## Computed elastic constant C11, density and Young's modulus for crystals that contain caesium

Below are the elastic constant C11, density and Young's modulus of 8 crystals that contain caesium. All values come from calculations with LDA in SIESTA. With LDA, calculated volumes tend to be slightly too small, so the densities come out slightly too high.

```json
[
  {"crystal": "CsNa2P", "structure": "Heusler", "C11 (GPa)": 52, "density (g/cm³)": 3.438, "Young's modulus (GPa)": 13},
  {"crystal": "CsRb2TaO8", "structure": "I-42m", "C11 (GPa)": 97, "density (g/cm³)": 5.290, "Young's modulus (GPa)": 43},
  {"crystal": "CsZn4AsP2", "structure": "P4/mmm", "C11 (GPa)": 118, "density (g/cm³)": 5.405, "Young's modulus (GPa)": 79},
  {"crystal": "CsNa2Sb", "structure": "Heusler", "C11 (GPa)": 45, "density (g/cm³)": 4.125, "Young's modulus (GPa)": 29},
  {"crystal": "CsAlO2", "structure": "Fd-3m", "C11 (GPa)": 133, "density (g/cm³)": 4.922, "Young's modulus (GPa)": 126},
  {"crystal": "CsNa2Bi", "structure": "Heusler", "C11 (GPa)": 40, "density (g/cm³)": 5.077, "Young's modulus (GPa)": 28},
  {"crystal": "CsNa2As", "structure": "Heusler", "C11 (GPa)": 49, "density (g/cm³)": 3.936, "Young's modulus (GPa)": 20},
  {"crystal": "CsNbO3", "structure": "cubic perovskite", "C11 (GPa)": 393, "density (g/cm³)": 6.739, "Young's modulus (GPa)": 316}
]
```

At 6.739 g/cm³, the density of CsNbO3 is the highest in the set. That of CsNa2P, 3.438 g/cm³, is the lowest. In general, a higher density goes with a higher Young's modulus in this table. An exception is CsRb2TaO8 against CsAlO2: CsRb2TaO8 has the higher density of the two (5.290 g/cm³ against 4.922 g/cm³), yet its Young's modulus of 43 GPa is lower than that of CsAlO2 (126 GPa). For CsNa2P 3.438 g/cm³, CsNa2As 3.936 g/cm³, CsNa2Sb 4.125 g/cm³, CsNa2Bi 5.077 g/cm³, which differ only in one element taken further down its group, the density goes up at each step. On average, the density is 4.144 g/cm³ for the 4 crystals that contain sodium and 5.589 g/cm³ for the rest.